Films with (110) faces: surface energy and mean nearest-neighbour distance

Each of the 20 films with (110) faces in the table was calculated with PET-OMat-S using UPET, and the columns give their surface energy and mean nearest-neighbour distance.

| crystal | crystal structure | film | surface energy (J/m²) | mean nearest-neighbour distance (Å) |
|---|---|---|---|---|
| CaTe(110) | rock salt | 6.7 Å | 0.6 | 3.14 |
| AuSn(110) | P4/mmm | 9.7 Å | 0.4 | 3.04 |
| MgCd(110) | Pmma | 8.2 Å | 0.5 | 3.00 |
| Na2Se(110) | antifluorite | 9.7 Å | 0.3 | 2.89 |
| Nb3Al8(110) | C2/m | 10.6 Å | 1.9 | 2.70 |
| GaSb(110) | zinc blende | 13.2 Å | 0.4 | 2.68 |
| Ta2NbRu3(110) | P4/mmm | 8.6 Å | 2.2 | 2.63 |
| Tl2WCl6(110) | Fm-3m | 14.2 Å | 0.0 | 2.60 |
| Zn2NiPt(110) | Pmmm | 10.7 Å | 1.3 | 2.56 |
| RuSi(110) | CsCl type | 8.2 Å | 1.6 | 2.49 |
| TiPdSi(110) | half-Heusler | 8.2 Å | 1.9 | 2.49 |
| Ti3Mo4(110) | C2/m | 4.2 Å | 2.4 | 2.46 |
| Fe(110) | bcc | 4.0 Å | 2.6 | 2.44 |
| FeCo(110) | CsCl type | 12.1 Å | 2.3 | 2.43 |
| Fe4Co(110) | I4/m | 4.4 Å | 2.6 | 2.41 |
| AlP(110) | zinc blende | 7.7 Å | 0.9 | 2.35 |
| MgO(110) | rock salt | 8.9 Å | 2.2 | 2.05 |
| CoNi3B2(110) | Fmm2 | 7.3 Å | 2.4 | 2.03 |
| TiN(110) | rock salt | 6.0 Å | 2.7 | 2.01 |
| GaN(110) | zinc blende | 4.9 Å | 1.8 | 1.89 |

Of the crystals listed, CaTe(110) has the largest mean nearest-neighbour distance, 3.14 Å, and GaN(110) the smallest, 1.89 Å. Crystals with a larger mean nearest-neighbour distance tend to have a lower surface energy, although the trend is not without exceptions. Fe(110) and GaN(110) go against this trend. Fe(110) has the larger mean nearest-neighbour distance of the two (2.44 Å against 1.89 Å), yet its surface energy, 2.6 J/m², is higher than that of GaN(110), 1.8 J/m². One more exception involves Ta2NbRu3(110) and AlP(110). If we compare the two, the mean nearest-neighbour distance of Ta2NbRu3(110) is larger, 2.63 Å against 2.35 Å. Its surface energy, however, is higher: 2.2 J/m² for Ta2NbRu3(110) and 0.9 J/m² for AlP(110). In mean nearest-neighbour distance, Tl2WCl6(110) and Zn2NiPt(110) hardly differ (2.60 Å against 2.56 Å). In surface energy, however, they are well apart, at 0.0 J/m² and 1.3 J/m².